For 11 crystals of space group Pm that contain sulfur, the lattice parameter b, mean nearest-neighbour distance and density were calculated with optB88-vdW using CP2K 2026.2, and the results are collected below. The mean atomic mass is not a calculated result but follows from the chemical formula.

```
crystal      b (Å)  mean nearest-neighbour distance (Å)  density (g/cm³)  mean atomic mass (u)
ScTaS6      3.4553                               2.3038              4.4                  52.3
TiSn3Se3S5  3.7411                               2.5901              4.6                  66.8
GeSn3Se3S5  3.7668                               2.6077              4.7                  68.8
GeSnSeS     3.9952                               2.6280              4.8                  75.6
HfSn3Se4S4  3.7939                               2.6485              5.3                  81.6
ReWS4       3.2193                               2.4181              7.3                  83.0
Re3SnSe2S6  3.2385                               2.4451              7.0                  85.6
HfTaSe2S2   3.5529                               2.5389              7.3                  96.9
PdPtTe2S2   3.8500                               2.5529              7.7                 103.5
W4Te3Se2S3  3.3407                               2.5610              8.0                 114.4
Pb4TeSe2S   4.4435                               2.9676              7.4                 143.3
```

Of all entries, Pb4TeSe2S has the largest mean nearest-neighbour distance, at 2.9676 Å, and ScTaS6 the smallest mean nearest-neighbour distance, at 2.3038 Å. In most cases, the larger the lattice parameter b, the larger the mean nearest-neighbour distance. The trend does not hold for ScTaS6 and Re3SnSe2S6, among others: ScTaS6 has the larger lattice parameter b of the two (3.4553 Å against 3.2385 Å) but a smaller mean nearest-neighbour distance (2.3038 Å against 2.4451 Å). These results do not establish that every crystal listed can be made. Some exist only as computed structures.